# Crystals that contain titanium and their mean nearest-neighbour distance, shear modulus, Poisson's ratio and longitudinal speed of sound

The following table gives calculated values for the mean nearest-neighbour distance, shear modulus, Poisson's ratio and longitudinal speed of sound of 6 crystals that contain titanium. All values come from PBEsol+U calculations performed in the unnamed code.

\begin{tabular}{lrrrr}
\hline
crystal & mean nearest-neighbour distance (Å) & shear modulus (GPa) & Poisson's ratio & longitudinal speed of sound (km/s) \\
\hline
TiSiO4 (F-43m) & 1.654 & 25.6 & 0.3967 & 8.9 \\
ZrHfTiGeO8 (P2) & 1.935 & 52.1 & 0.3713 & 6.7 \\
Ba2ZrTiO6 (P4/mmm) & 2.172 & 105.3 & 0.2413 & 7.1 \\
HfTiPb2O6 (P4mm) & 2.047 & 46.7 & 0.3341 & 4.5 \\
BaSrHfTiO6 (Pmmm) & 2.156 & 104.1 & 0.2519 & 6.7 \\
BaSrZrTiO6 (F-43m) & 2.156 & 101.8 & 0.2535 & 7.3 \\
\hline
\end{tabular}

The mean nearest-neighbour distance is largest for Ba2ZrTiO6, with 2.172 Å, and smallest for TiSiO4, with 1.654 Å. As a rule, those crystals whose Poisson's ratio is higher have a mean nearest-neighbour distance that is smaller.